### Films with (100) faces that contain copper: density of states near the Fermi level and surface energy

Calculations with PBEsol in GPAW gave the density of states near the Fermi level and surface energy of the 10 films with (100) faces that contain copper listed here.

```
crystal,crystal structure,film,DOS within 0.2 eV of the Fermi level (states/eV per atom),surface energy (J/m²)
CoCuGe2(100),Pmn2_1,8.7 Å,0.6,1.59
Ti2Cu(100),I4/mmm,4.3 Å,1.6,2.27
Cu3Se2(100),P-42_1m,12.5 Å,0.7,1.15
CuSe2(100),Pnnm,7.5 Å,0.6,0.58
CoCu4(100),C2/m,3.7 Å,0.8,2.00
Cu2Pt(100),I4/mmm,5.5 Å,0.7,2.00
LaCuSb2(100),P4/nmm,8.7 Å,0.4,0.92
Al4CuIr(100),I422,12.1 Å,0.4,1.75
CuPd3(100),I4/mmm,5.7 Å,1.4,1.90
Cu5Au2(100),C2/m,8.7 Å,0.3,1.46
```

A higher density of states near the Fermi level generally went together with a higher surface energy. Cu3Se2(100) was an exception when compared with Al4CuIr(100). Its density of states near the Fermi level was higher, 0.7 states/eV per atom against 0.4 states/eV per atom, and yet its surface energy was lower, 1.15 J/m² against 1.75 J/m². Ti2Cu(100) had the highest density of states near the Fermi level in the table (1.6 states/eV per atom), and Cu5Au2(100) had the lowest density of states near the Fermi level (0.3 states/eV per atom).